Listed are 10 crystals that contain titanium with their density, minimum direct gap and volume per atom, as calculated with r2SCAN in GPAW 26.7.0. Mean atomic masses follow from the chemical formulas and are not results of the calculations.

```
crystal      structure  density (g/cm³)  minimum direct gap (eV)  mean atomic mass (u)  volume per atom (Å³)
TiO2          I4_1/amd            3.855                     2.87                 26.62                 11.47
BaTiTe3           P3m1            5.541                     0.53                113.60                 34.04
ZrHfTiO6          Imm2            7.385                     2.14                 45.95                 10.33
TiSi5C6           P3m1            3.326                     1.74                 21.70                 10.83
NaLaHfTiO6       F-43m            6.359                     2.91                 48.43                 12.65
Ti3NiPt2Ge3      I-4m2            8.982                     0.90                 90.04                 16.65
NaTi2BiO6         P4mm            5.574                     2.96                 42.37                 12.62
TiSi2C3           P3m1            3.434                     0.90                 23.34                 11.29
CaTiMoO6          P312            4.105                     3.16                 31.10                 12.58
ZrTi2Pb3O9        Pmm2            7.758                     2.63                 63.50                 13.59
```

The volume per atom and the mean atomic mass largely follow each other: a larger volume per atom usually comes with a higher mean atomic mass. Against this tendency, TiO2 has a larger volume per atom than ZrHfTiO6 (11.47 Å³ against 10.33 Å³) and still a lower mean atomic mass (26.62 u against 45.95 u). Of the crystals listed, BaTiTe3 has the largest volume per atom (34.04 Å³) and ZrHfTiO6 the smallest volume per atom (10.33 Å³).